Results for crystals of space group P4/mmm: minimum direct gaps

Listed below are 10 crystals of space group P4/mmm together with their minimum direct gaps, as obtained from calculations with r2SCAN+D3(BJ) in GPAW. Structural relaxation had been performed separately, with PBE, before the values reported here were computed. The mean atomic mass in the table is not a calculated result but follows directly from the chemical formula. Whether all of these crystals can actually be made is not addressed by calculations of this kind. Several exist only on paper.

| crystal | mean atomic mass (u) | minimum direct gap (eV) |
|---|---|---|
| SrCaF4 | 33.9 | 7.44 |
| BaSrF4 | 50.2 | 7.15 |
| SrMgF4 | 31.3 | 6.54 |
| SrCdF4 | 46.0 | 4.74 |
| MgZnO2 | 30.4 | 3.36 |
| NaCuO | 34.2 | 1.69 |
| Cs2SnPbCl6 | 80.4 | 1.67 |
| Cs2GePbCl6 | 75.8 | 1.57 |
| Cs2GePbBr6 | 102.5 | 1.23 |
| Cs2GePbI6 | 130.7 | 0.96 |

The crystals SrCaF4 and Cs2GePbI6 mark the two ends of the range in minimum direct gap, with 7.44 eV and 0.96 eV, respectively. Crystals with a higher mean atomic mass tend to have a smaller minimum direct gap, although the relation is not strict. A counterexample is provided by BaSrF4 and MgZnO2. The former has the higher mean atomic mass, 50.2 u as opposed to 30.4 u, but the larger minimum direct gap, 7.15 eV as opposed to 3.36 eV. The series Cs2GePbCl6 1.57 eV, Cs2GePbBr6 1.23 eV, Cs2GePbI6 0.96 eV replaces one element by successive members further down the same group. The minimum direct gap decreases with every step.